### Hydrogen interstitials in crystals that contain nitrogen compared by maximum shift of a host atom and defect formation energy

This table covers 11 hydrogen interstitials in crystals that contain nitrogen. It shows maximum shift of a host atom and defect formation energy. Each value is a MACE-MPA-0 result from MACE 0.3.16.

| crystal | crystal structure | defect | max. shift of a host atom (Å) | defect formation energy (eV) |
|---|---|---|---|---|
| Si2N2O | Cmc2_1 | H interstitial, cell of 41 atoms | 0.17 | 2.46 |
| Al7GaN8 | Pmm2 | H interstitial, cell of 33 atoms | 0.20 | 1.59 |
| ZrTi2N3 | P-3m1 | H interstitial, cell of 25 atoms | 0.11 | 1.29 |
| ScAl2N3 | Immm | H interstitial, cell of 31 atoms | 0.29 | 1.21 |
| GaInN2 | P3m1 | H interstitial, cell of 37 atoms | 0.51 | 0.79 |
| Zr2HfNb3N6 | Amm2 | H interstitial, cell of 25 atoms | 0.04 | 0.76 |
| NbN | I4_1md | H interstitial, cell of 37 atoms | 0.06 | 0.46 |
| Si3N4 | P6_3/m | H interstitial, cell of 43 atoms | 0.24 | 0.33 |
| Si2GeN4 | I-42d | H interstitial, cell of 29 atoms | 0.11 | 0.24 |
| GaIn5N6 | P3m1 | H interstitial, cell of 37 atoms | 0.63 | 0.19 |
| Ge3N4 | P6_3/m | H interstitial, cell of 29 atoms | 0.20 | −0.22 |

Compare the two ends. The H interstitial in GaIn5N6 shows the largest maximum shift of a host atom, 0.63 Å. The H interstitial in Zr2HfNb3N6 shows the smallest maximum shift of a host atom, 0.04 Å. Knowing the maximum shift of a host atom of a crystal here does not help predict its defect formation energy. The 3 crystals that contain gallium have a mean maximum shift of a host atom of 0.45 Å. The others average 0.15 Å. Each defect is neutral. The energies count atoms as exchanged with the pure elements.